### Table: effective hole mass, effective electron mass and band gap for crystals that contain arsenic

Here we collect 12 crystals that contain arsenic and their effective hole mass, effective electron mass and band gap. Every value was calculated with PBE+D4, using CP2K 2026.2. Before these calculations, all structures were relaxed with PBE.

```
crystal             hole mass (mₑ)  electron mass (mₑ)  band gap (eV)
AgAuAs2O6 (C2/c)             2.778                0.86           1.73
Al3As2P (C222)               0.266                0.38           1.50
Al3AsP2 (P3m1)               0.378                0.35           1.66
Al5Sb2As3 (Imm2)             0.315                0.35           0.84
B4SbAs2P (Pmm2)              0.263                0.30           0.69
Al4SbAs2P (Pmm2)             0.353                0.24           0.77
Al5GaAs6 (Pmm2)              0.199                0.10           1.41
GaAlAs2 (P3m1)               0.137                0.05           0.72
Al5Ga4In3As12 (P1)           0.123                0.04           0.54
Ga2InAsP2 (Imm2)             0.097                0.04           0.44
Ga3As2P (Imm2)               0.085                0.04           0.53
AlGa5As6 (R3)                0.075                0.03           0.36
```

- On the whole, the band gap and the effective electron mass go up together: a larger band gap tends to come with a larger effective electron mass.
- Al5GaAs6 and B4SbAs2P do not follow this. The band gap of Al5GaAs6 is larger (1.41 eV versus 0.69 eV), but its effective electron mass of 0.10 mₑ is smaller than the 0.30 mₑ of B4SbAs2P.
- If we split the table, the 6 crystals that contain gallium average 0.67 eV in band gap, and the remaining ones 1.20 eV.
- AgAuAs2O6 comes out with the largest band gap, at 1.73 eV, while AlGa5As6 has the smallest band gap, at 0.36 eV.

With PBE+D4, calculated band gaps usually come out below measured ones.